For 9 sheets that contain molybdenum, the work function and mean nearest-neighbour distance were calculated at the optB88-vdW level using CP2K. The results are collected in the following table.

| crystal | work function (eV) | mean nearest-neighbour distance (Å) |
|---|---|---|
| NbMo3O8 | 7.714 | 2.05 |
| ReMoS4 | 4.668 | 2.41 |
| ReMoTe4 | 4.499 | 2.74 |
| Nb3MoO8 | 7.733 | 2.07 |
| NbMoS4 | 6.228 | 2.44 |
| NbMoSe4 | 5.626 | 2.58 |
| NbMoTe4 | 5.089 | 2.81 |
| NbMoO4 | 7.814 | 2.05 |
| WMoTe2Se2 | 4.582 | 2.65 |

Crystals with a larger work function tend to have a smaller mean nearest-neighbour distance. The trend does not hold for every pair. NbMoSe4 has the larger work function (5.626 eV against 4.668 eV), yet its mean nearest-neighbour distance is larger than that of ReMoS4 (2.58 Å against 2.41 Å). Split the table into the 3 crystals that contain oxygen and the rest. The mean work function is 7.754 eV for the first group and 5.115 eV for the second. Reading down the work function column, the largest value is that of NbMoO4, 7.814 eV, and the smallest value is that of ReMoTe4, 4.499 eV.